Lattice parameter a and lattice parameter b results for crystals of space group Pmmm that contain gallium

This record gives calculated lattice parameter a and lattice parameter b for 10 crystals of space group Pmmm that contain gallium. The calculations were run in GPAW with PBE.

\begin{tabular}{lrr}
\hline
crystal & a (Å) & b (Å) \\
\hline
Ti2AlGa & 2.825 & 4.030 \\
Al3GaAu2 & 3.665 & 4.040 \\
HfTaGa4 & 2.914 & 4.054 \\
HfVGa4 & 2.858 & 4.061 \\
HfNbGa4 & 2.924 & 4.068 \\
HfTiGa4 & 2.933 & 4.084 \\
HfCrGa4 & 2.967 & 4.205 \\
BaMgGa4 & 4.461 & 4.557 \\
BaCaGa4 & 4.391 & 4.849 \\
BaSrGa4 & 4.428 & 4.996 \\
\hline
\end{tabular}

The lattice parameter a ranged from 2.825 Å for Ti2AlGa to 4.461 Å for BaMgGa4. Crystals with a larger lattice parameter b generally had a larger lattice parameter a as well.

Against the tendency, HfNbGa4 shows a larger lattice parameter b than Al3GaAu2 (4.068 Å vs. 4.040 Å), while its lattice parameter a is smaller (2.924 Å vs. 3.665 Å). The lattice parameter b of Al3GaAu2 (4.040 Å) was close to that of HfVGa4 (4.061 Å), while the lattice parameter a differed markedly, at 3.665 Å and 2.858 Å. The 3 crystals that contain barium had a mean lattice parameter a of 4.427 Å, the others one of 3.012 Å. Down the series HfVGa4 2.858 Å, HfNbGa4 2.924 Å, HfTaGa4 2.914 Å, only one element changed, but the lattice parameter a went up at some steps and down at others.